**Calculated defect formation energy, maximum gap near the Fermi level and maximum shift of a host atom of fluorine interstitials**

For 11 fluorine interstitials we ran r2SCAN+rVV10 calculations in the unnamed plane-wave code. The table shows the resulting defect formation energy, maximum gap near the Fermi level and maximum shift of a host atom.

```
crystal       crystal structure                            defect  defect formation energy (eV)  max. gap near the Fermi level (eV)  max. shift of a host atom (Å)
MgO                   rock salt  F interstitial, cell of 55 atoms                         2.357                                 2.8                          0.792
NiO2                      P-3m1  F interstitial, cell of 28 atoms                         2.204                                 0.7                          0.238
TiCoSb             half-Heusler  F interstitial, cell of 25 atoms                         0.628                                 0.5                          0.935
Mg2ZnCdO4                P4/mmm  F interstitial, cell of 33 atoms                        -0.244                                 1.5                          1.236
W2Mo2TeSe7                   Cm  F interstitial, cell of 25 atoms                        -0.497                                 0.8                          0.273
CsCl                  CsCl type  F interstitial, cell of 33 atoms                        -0.582                                 4.4                          0.388
Y3Sc4N7                    C2/m  F interstitial, cell of 43 atoms                        -0.695                                 0.7                          0.335
SiGe                zinc blende  F interstitial, cell of 33 atoms                        -1.281                                 0.5                          0.821
W2Mo2Te5Se2S                 Cm  F interstitial, cell of 25 atoms                        -1.520                                 0.7                          0.112
Ge2BiSbTe5                  R3m  F interstitial, cell of 37 atoms                        -2.145                                 0.3                          1.215
ZrVF6                     Fm-3m  F interstitial, cell of 33 atoms                        -2.884                                 1.8                          0.481
```

The defect formation energy ranges from -2.884 eV for the F interstitial in ZrVF6 up to 2.357 eV for the F interstitial in MgO. We do not see any clear link between maximum gap near the Fermi level and defect formation energy for these crystals.